Band gap, mean nearest-neighbour distance and basal-plane phonon-limited hole mobility at 300 K of crystals that contain zinc

Here are 8 crystals that contain zinc. We calculated their band gap, mean nearest-neighbour distance and basal-plane phonon-limited hole mobility at 300 K with r2SCAN, using VASP 6.6.1. The mobility also draws on other calculations: HSE06 bands from VASP, and GGA electron–phonon couplings from Quantum ESPRESSO. The mean atomic mass is here for reference. It's fixed by the formula, not computed.

| crystal | band gap (eV) | mean nearest-neighbour distance (Å) | basal-plane phonon-limited hole mobility at 300 K (cm²/(V s)) | mean atomic mass (u) |
|---|---|---|---|---|
| ZnBeS2 (I-42d) | 3.579 | 2.173 | 51.5 | 35 |
| Zn2BeSeS2 (I-4m2) | 2.967 | 2.266 | 97.4 | 47 |
| ZnS (wurtzite) | 2.795 | 2.333 | 41.4 | 49 |
| SrZn2N2 (P-3m1) | 0.937 | 2.234 | 81.2 | 49 |
| ZnAlAsS (R3m) | 1.814 | 2.358 | 185.3 | 50 |
| ZnBeSe2 (I-42d) | 3.156 | 2.298 | 84.2 | 58 |
| SrZn2As2 (P-3m1) | 0.711 | 2.660 | 329.2 | 74 |
| ZnBeTe2 (P3m1) | 2.140 | 2.507 | 369.0 | 82 |

Put the mean atomic mass next to the basal-plane phonon-limited hole mobility at 300 K. Mostly, when one goes up, so does the other. Here's an exception. The mean atomic mass of ZnS, 49 u, is higher than the 47 u of Zn2BeSeS2. Even so, the basal-plane phonon-limited hole mobility at 300 K of ZnS is lower: 41.4 cm²/(V s), where Zn2BeSeS2 has 97.4 cm²/(V s).